Table of mean nearest-neighbour distance, formation energy and density of states near the Fermi level for crystals that contain arsenic

The table lists the mean nearest-neighbour distance, formation energy and density of states near the Fermi level of 14 crystals that contain arsenic, calculated with r2SCAN in VASP.

| crystal | mean nearest-neighbour distance (Å) | formation energy (eV/atom) | DOS within 0.2 eV of the Fermi level (states/eV per atom) |
|---|---|---|---|
| Ga2SbAs (R3m) | 2.5183 | -0.3073 | 0.02 |
| B5As2N3 (Imm2) | 1.6477 | -0.2711 | 0.02 |
| Ba2TaAsO6 (P4/mmm) | 2.1774 | -2.7101 | 0.05 |
| Al2Ga2AsN3 (Cm) | 1.9935 | -0.6799 | 0.06 |
| Ga2B2Sb3As (Pm) | 2.3483 | 0.2591 | 0.08 |
| Ba2Cu2AsP (P-6m2) | 2.7595 | -0.8947 | 0.10 |
| Y4Sb2AsP (P2/m) | 2.9438 | -1.6048 | 0.11 |
| GaAl3As4 (Pmm2) | 2.4274 | -0.2382 | 0.18 |
| TaSiAs (P4/nmm) | 2.6095 | -0.5435 | 0.24 |
| ZrHf2AsC (R3m) | 2.4593 | -0.7648 | 0.47 |
| RuPbAsP (P3m1) | 2.4189 | 0.0289 | 0.56 |
| Ni2BiAs (P-6m2) | 2.4804 | -0.0852 | 0.56 |
| CoAs (NiAs type) | 2.3875 | -0.2043 | 0.59 |
| HfTiAsC (P3m1) | 2.3397 | -0.8556 | 0.68 |

No clear link between density of states near the Fermi level and formation energy appears here. Ga2B2Sb3As has the highest formation energy in the table (0.2591 eV/atom), Ba2TaAsO6 the lowest formation energy (-2.7101 eV/atom).

Whether each of these crystals can be made is not settled by such calculations, and some are known only on paper.